The table below lists band gap, surface energy and electron affinity for 10 films that contain oxygen, calculated with PBEsol in Quantum ESPRESSO 7.5.

```
crystal           crystal structure    film  band gap (eV)  surface energy (J/m²)  electron affinity (eV)
YTaO4(010)                     P2/c  10.8 Å            4.1                  0.740                    3.49
MgV2O6(110)                    C2/m   6.5 Å            2.6                  0.476                    4.93
Ga2CuAgO4(11-20)              P-6m2   6.0 Å            0.5                  0.982                    4.34
ZnSnO3(001)                    C2/m   5.9 Å            1.9                  0.723                    5.69
Zn2CdO3(110)                 I4/mmm   9.0 Å            0.3                  0.516                    4.68
Zn2GeSn2O8(100)                C2/m  10.4 Å            1.9                  0.275                    5.34
NbVO5(010)                       Cm   9.3 Å            1.7                  0.646                    5.00
Y2TeO6(10-11)                   R-3   9.8 Å            2.9                  0.759                    3.15
LiLa2TaO6(010)               P2_1/c   5.8 Å            3.4                  1.092                    1.83
Li2NbSbO6(010)                 Amm2   6.6 Å            2.3                  0.090                    5.54
```

The highest surface energy in the table belongs to LiLa2TaO6(010) (1.092 J/m²), the lowest to Li2NbSbO6(010) (0.090 J/m²). Broadly, a higher surface energy comes with a smaller electron affinity in this table, although the pattern is not strict. For ZnSnO3(001) and MgV2O6(110) the order is different: ZnSnO3(001) has the higher surface energy (0.723 J/m² versus 0.476 J/m²), while its electron affinity (5.69 eV) is larger than that of MgV2O6(110) (4.93 eV).